The volume per atom and maximum atomic spin moment in this table belong to 8 crystals of space group P4/mmm that contain oxygen and result from calculations with PBE+U in VASP 6.6.1. The formula alone fixes the mean atomic mass, so this column does not come from the calculations.

```
crystal     volume per atom (Å³)  max. spin moment of an atom (μB)  mean atomic mass (u)
RbSr2V3O10                  13.4                              0.00                 35.85
KNb3Co2O10                  14.7                              2.74                 37.23
CaLaNi2O5                   12.8                              1.55                 41.82
K2CaV4O12                   17.8                              0.00                 27.05
Ba2ScMn3O8                  12.8                              4.12                 43.74
Ba2HfMnO6                   13.8                              3.56                 60.41
Rb2BaV4O12                  20.3                              0.00                 37.05
KBa2V3O10                   14.0                              0.00                 39.16
```

Averaged over the 4 crystals that contain vanadium, the maximum atomic spin moment comes to 0.00 μB. The other crystals give a mean of 2.99 μB. As the maximum atomic spin moment rises, the mean atomic mass tends to rise too. KNb3Co2O10 and CaLaNi2O5 go against the tendency. The maximum atomic spin moment of KNb3Co2O10 is larger (2.74 μB, compared with 1.55 μB), and still its mean atomic mass is lower: 37.23 u compared with 41.82 u.